Calculated bulk modulus and elastic constant C11 of crystals that contain hafnium

This table collects MACE-MPA-0 results for the bulk modulus and elastic constant C11 of 9 crystals that contain hafnium. I performed the calculations with MACE.

```
crystal                bulk modulus (GPa)  C11 (GPa)
HfSn3Te8 (R-3m)                     21.75         36
HfNiGe (half-Heusler)              151.41        236
Zr3HfS8 (R-3m)                      84.18        271
Ba2HfTiO6 (P4/mmm)                 162.94        299
HfTa2O6 (I4/mmm)                   294.56        394
HfTiAl4C5 (R3m)                    204.24        397
Zr2HfTiN4 (P4mm)                   263.12        432
ZrHf2CN2 (I4mm)                    275.94        504
HfTaNbN3 (I4mm)                    331.52        507
```

As a rule, though not without exceptions, the crystals with a higher bulk modulus are also those whose elastic constant C11 is higher. An exception is found for HfTa2O6 and Zr2HfTiN4: the bulk modulus of HfTa2O6 is higher (294.56 GPa against 263.12 GPa), yet its elastic constant C11 is lower (394 GPa against 432 GPa).

The mean bulk modulus is 290.19 GPa for the 3 crystals that contain nitrogen and 153.18 GPa for those that do not. In terms of bulk modulus, HfTaNbN3 (331.52 GPa) and HfSn3Te8 (21.75 GPa) mark the two ends of the set.

Some of these crystals exist only on paper, and calculations like mine do not show whether all of them can be made.